### Change in volume per atom and distance to the site's neighbours of lutetium-doped crystals

The table gives change in volume per atom and distance to the site's neighbours for 19 lutetium-doped crystals, calculated with MACE-MPA-0 in MACE.

| crystal | crystal structure | defect | change in volume (%) | mean distance to neighbours (Å) |
|---|---|---|---|---|
| Ca3VAs2C | P-6m2 | Lu-doped, cell of 28 atoms | 4.592 | 2.466 |
| CaCdC2O6 | R-3 | Lu-doped, cell of 40 atoms | -1.736 | 2.232 |
| CaF2 | I4/mmm | Lu-doped, +1% biaxial strain in the (001) plane, cell of 24 atoms | 0.285 | 2.278 |
| NbN | WC type | Lu-doped, cell of 36 atoms | 1.045 | 2.290 |
| TiO2 | I4_1/amd | Lu-doped, cell of 30 atoms | 2.680 | 2.146 |
| ThIr2 | cubic Laves | Lu-doped, cell of 24 atoms | -0.778 | 3.205 |
| ScCd3 | P6_3/mmc | Lu-doped, cell of 24 atoms | 1.176 | 3.173 |
| Y2MgGe2 | P4/mbm | Lu-doped, cell of 30 atoms | -0.431 | 3.362 |
| ScIr2 | cubic Laves | Lu-doped, cell of 24 atoms | 0.697 | 3.119 |
| Sc2C | CdI2 type | Lu-doped, cell of 27 atoms | 0.846 | 2.367 |
| Au5Sn | R32 | Lu-doped, cell of 24 atoms | 1.585 | 3.019 |
| YAl2 | cubic Laves | Lu-doped, cell of 24 atoms | -0.630 | 3.287 |
| In2O3 | R-3c | Lu-doped, cell of 30 atoms | 0.232 | 2.228 |
| ErYFe4 | F-43m | Lu-doped, cell of 24 atoms | -0.321 | 3.041 |
| CaH2 | Pnma | Lu-doped, cell of 24 atoms | -1.992 | 2.260 |
| MgO2 | Pa-3 | Lu-doped, cell of 48 atoms | 1.403 | 2.205 |
| Cu2ZnSnS4 | I-4 | Lu-doped, cell of 32 atoms | 0.699 | 2.546 |
| ZrSiC2 | P6_3mc | Lu-doped, +1% biaxial strain in the (0001) plane, cell of 32 atoms | 0.817 | 2.299 |
| YbH2 | Pnma | Lu-doped, cell of 48 atoms | 0.123 | 2.223 |

The distance to the site's neighbours is largest for Lu-doped Y2MgGe2 and smallest for Lu-doped TiO2. The table shows no clear tendency connecting distance to the site's neighbours with change in volume per atom. Split by whether they contain yttrium, the crystals give mean distances to the site's neighbours of 3.230 Å for the 3 that do and 2.503 Å for the others. For Lu-doped CaCdC2O6 and Lu-doped MgO2 the distances to the site's neighbours are nearly equal, 2.232 Å and 2.205 Å, while the changes in volume per atom differ clearly, -1.736 % and 1.403 %.